Here are calculated values for 12 films with (11-20) faces that contain arsenic, covering electron affinity, mean nearest-neighbour distance, ionisation energy and band gap, obtained with r2SCAN using the unnamed plane-wave code.

```
crystal,crystal structure,film,electron affinity (eV),mean nearest-neighbour distance (Å),ionisation energy (eV),band gap (eV)
BaMg2As2(11-20),P-3m1,13.4 Å,2.457,2.78,4.183,1.726
GaIn2As3(11-20),P3m1,4.3 Å,3.528,2.50,5.398,1.871
Al3InBAs5(11-20),R3m,3.9 Å,3.725,2.29,5.533,1.808
CsCd4As3(11-20),R-3m,11.2 Å,3.795,2.79,4.020,0.225
AlGaBAs3(11-20),P3m1,3.8 Å,3.806,2.19,5.745,1.939
In4AsP3(11-20),P3m1,8.4 Å,3.807,2.53,5.533,1.726
GaInAs2(11-20),R3m,12.5 Å,4.049,2.49,5.116,1.067
Ga2AsP(11-20),R3m,11.8 Å,4.057,2.37,5.336,1.279
Ga2BSbAs2(11-20),P3m1,7.8 Å,4.165,2.27,5.082,0.917
GaInBiAs(11-20),R3m,6.6 Å,4.277,2.57,4.672,0.395
GaInSbAs(11-20),R3m,6.6 Å,4.623,2.57,4.989,0.366
CoAs2O6(11-20),P-31m,4.8 Å,5.652,1.77,6.994,1.342
```

Crystals with a larger mean nearest-neighbour distance tend to have a lower ionisation energy, though the trend is not strict. This does not hold for In4AsP3(11-20) and Ga2BSbAs2(11-20): the mean nearest-neighbour distance of In4AsP3(11-20) is larger (2.53 Å compared with 2.27 Å), but its ionisation energy is higher, 5.533 eV against 5.082 eV. The mean nearest-neighbour distance is largest for CsCd4As3(11-20), at 2.79 Å, and smallest for CoAs2O6(11-20), at 1.77 Å.